Calculated distance to the site's neighbours and change in volume per atom of tellurium-doped crystals that contain chlorine

The table lists 10 tellurium-doped crystals that contain chlorine with their distance to the site's neighbours and change in volume per atom, calculated with PET-OMat-S in UPET 0.3.1.

```
crystal    crystal structure                                                                defect  mean distance to neighbours (Å)  change in volume (%)
NaLiCl2O8               Amm2                                            Te-doped, cell of 24 atoms                             1.84                  9.27
Mg2PCl                   R3m  Te-doped, +1.2% biaxial strain in the (0001) plane, cell of 28 atoms                             2.82                  4.65
Mg4AsCl5               P-62m                                            Te-doped, cell of 30 atoms                             2.71                  4.61
Li3ClO                 Pm-3m                                            Te-doped, cell of 40 atoms                             2.78                  4.08
CaHCl               P6_3/mmc                                            Te-doped, cell of 24 atoms                             3.10                  3.65
Y2PCl3                P4/mmm                                            Te-doped, cell of 24 atoms                             3.01                  3.20
Na3ClO                 Pm-3m                                            Te-doped, cell of 40 atoms                             3.19                  1.88
Na3ICl2                P-3m1  Te-doped, +2.4% biaxial strain in the (0001) plane, cell of 24 atoms                             3.19                  1.39
TlCl               rock salt                                            Te-doped, cell of 32 atoms                             3.30                  0.83
CsRb3ICl3              Pm-3m                                            Te-doped, cell of 32 atoms                             3.46                  0.50
```

A tendency is seen for the distance to the site's neighbours to be smaller in crystals whose change in volume per atom is larger. Against the tendency, the distance to the site's neighbours of Te-doped Mg2PCl is larger than that of Te-doped Mg4AsCl5 (2.82 Å against 2.71 Å), although Te-doped Mg2PCl has the larger change in volume per atom (4.65 % against 4.61 %). Of all entries, the distance to the site's neighbours is largest for Te-doped CsRb3ICl3, at 3.46 Å, and smallest for Te-doped NaLiCl2O8, at 1.84 Å. Split by whether they contain oxygen, the crystals give mean distances to the site's neighbours of 2.60 Å (3 crystals) and 3.08 Å (the rest).